For 10 crystals of space group P-3m1, the Fermi velocity, maximum atomic spin moment and formation energy were calculated with PBEsol using Quantum ESPRESSO, and the results are gathered in the following table.

| crystal | mean Fermi velocity (×10⁵ m/s) | max. spin moment of an atom (μB) | formation energy (eV/atom) |
|---|---|---|---|
| VCrAs2 | 2.54 | 2.3 | -0.299 |
| VMnAs2 | 2.69 | 2.4 | -0.356 |
| NiPt | 2.35 | 0.9 | 0.054 |
| MnZnTe2 | 4.25 | 4.1 | -0.050 |
| MnCdTe2 | 4.00 | 4.2 | -0.085 |
| CrFeTe2 | 3.72 | 2.9 | 0.057 |
| MnNiTe2 | 4.39 | 3.4 | -0.097 |
| NiRh2 | 3.49 | 0.5 | 0.057 |
| VFeAs2 | 2.20 | 1.5 | -0.316 |
| FeCo2 | 3.09 | 2.4 | 0.051 |

There is a general tendency for the maximum atomic spin moment to increase along with the Fermi velocity: a higher Fermi velocity usually goes together with a larger maximum atomic spin moment. The comparison between NiRh2 and VCrAs2 does not fit this picture. The Fermi velocity of NiRh2 is 3.49 ×10⁵ m/s, higher than the 2.54 ×10⁵ m/s of VCrAs2, but the maximum atomic spin moment of NiRh2 is smaller, at 0.5 μB compared with 2.3 μB. The 4 crystals that contain tellurium have a mean maximum atomic spin moment of 3.6 μB, while the remaining ones have a mean of 1.7 μB.